# Results for aluminium-doped crystals that contain selenium, substitution energy and maximum gap near the Fermi level

All 11 aluminium-doped crystals that contain selenium in the table were run with PBE+D3(BJ) in GPAW, and the columns give substitution energy and maximum gap near the Fermi level.

```
crystal      crystal structure                                                              defect  substitution energy (eV)  max. gap near the Fermi level (eV)
GaIn3Te2Se2               P3m1                                          Al-doped, cell of 32 atoms                     -0.22                                0.25
GaInSe2                   P3m1                                          Al-doped, cell of 32 atoms                     -0.21                                0.39
ZrSn2Se5S                 P3m1                                          Al-doped, cell of 36 atoms                     -0.37                                0.26
Ga4TeSe3                  P3m1                                          Al-doped, cell of 32 atoms                      0.02                                0.47
MoSeS                    P-6m2                                          Al-doped, cell of 24 atoms                      2.82                                0.56
SnSeS                       Cm                                          Al-doped, cell of 24 atoms                     -0.49                                0.52
Ga3InSe3S                 P3m1                                          Al-doped, cell of 32 atoms                     -0.62                                0.79
In4TeSe2S                 P3m1                                          Al-doped, cell of 32 atoms                     -0.26                                0.31
GaIn3Se2S2                P3m1  Al-doped, −3% biaxial strain in the (0001) plane, cell of 32 atoms                     -0.22                                1.23
WMoSe4                   P-6m2                                          Al-doped, cell of 24 atoms                      2.91                                0.62
MoSe2                 P6_3/mmc  Al-doped, +3% biaxial strain in the (0001) plane, cell of 24 atoms                      2.55                                0.52
```

In this table, maximum gap near the Fermi level and substitution energy don't appear to be related in any clear way. For the 3 entries that contain molybdenum, the mean substitution energy comes to 2.76 eV. The remaining crystals average -0.30 eV. Of all entries, Al-doped WMoSe4 shows the highest substitution energy, 2.91 eV, and Al-doped Ga3InSe3S the lowest, -0.62 eV.